**Single layers: electron affinity and band gap**

For 17 single layers, the table gives electron affinity and band gap. The values come from WC calculations that I run in SIESTA 5.4.2.

| crystal | electron affinity (eV) | band gap (eV) |
|---|---|---|
| BN | 1.48 | 4.5 |
| PbO | 1.71 | 2.6 |
| PbSe | 3.22 | 1.3 |
| BiSbI6 | 3.74 | 2.3 |
| MnBi2Te4 | 3.96 | 0.9 |
| BiSbBr6 | 4.02 | 2.6 |
| BiSbCl6 | 4.24 | 2.9 |
| BiBr3 | 4.28 | 3.0 |
| BiSb5Te9 | 4.28 | 0.8 |
| BP | 4.29 | 0.9 |
| InSe | 4.30 | 1.7 |
| PbBi2Te4 | 4.42 | 1.1 |
| CdBi2Te4 | 4.44 | 0.9 |
| ZnHgBr4 | 4.45 | 2.4 |
| CdHgBr4 | 4.45 | 2.6 |
| BiCl3 | 4.52 | 3.3 |
| In2Se3 | 5.75 | 0.5 |

The electron affinity is largest for In2Se3, at 5.75 eV, and smallest for BN, at 1.48 eV. I see no clear relation between the electron affinity and the band gap in this table.